Here we compare 6 elemental crystals. For each one the table gives the density, mean nearest-neighbour distance, bulk modulus and Fermi velocity. The values come from PBEsol+D3(BJ) calculations in GPAW.

<table>
<tr><th>crystal</th><th>structure</th><th>density (g/cm³)</th><th>mean nearest-neighbour distance (Å)</th><th>bulk modulus (GPa)</th><th>mean Fermi velocity (×10⁵ m/s)</th></tr>
<tr><td>Bi</td><td>Pm-3m</td><td>10.8</td><td>3.18</td><td>59.9</td><td>17.84</td></tr>
<tr><td>Mg</td><td>fcc</td><td>1.9</td><td>3.12</td><td>40.9</td><td>11.43</td></tr>
<tr><td>Sb</td><td>Pm-3m</td><td>7.4</td><td>3.01</td><td>71.3</td><td>16.10</td></tr>
<tr><td>Sn</td><td>Pm-3m</td><td>7.4</td><td>2.99</td><td>61.3</td><td>13.55</td></tr>
<tr><td>Al</td><td>fcc</td><td>2.9</td><td>2.81</td><td>91.5</td><td>14.80</td></tr>
<tr><td>Al</td><td>P6_3/mmc</td><td>2.9</td><td>2.79</td><td>90.4</td><td>12.79</td></tr>
</table>

The density and the Fermi velocity tend to rise together. A higher density usually goes with a higher Fermi velocity. Al (fcc) has a density of 2.9 g/cm³ and a Fermi velocity of 14.80 ×10⁵ m/s. Sn has a higher density, 7.4 g/cm³. Its Fermi velocity, 13.55 ×10⁵ m/s, is nonetheless lower. This pair goes against the trend. At the top of the density scale stands Bi, with 10.8 g/cm³. At the bottom stands Mg, with 1.9 g/cm³.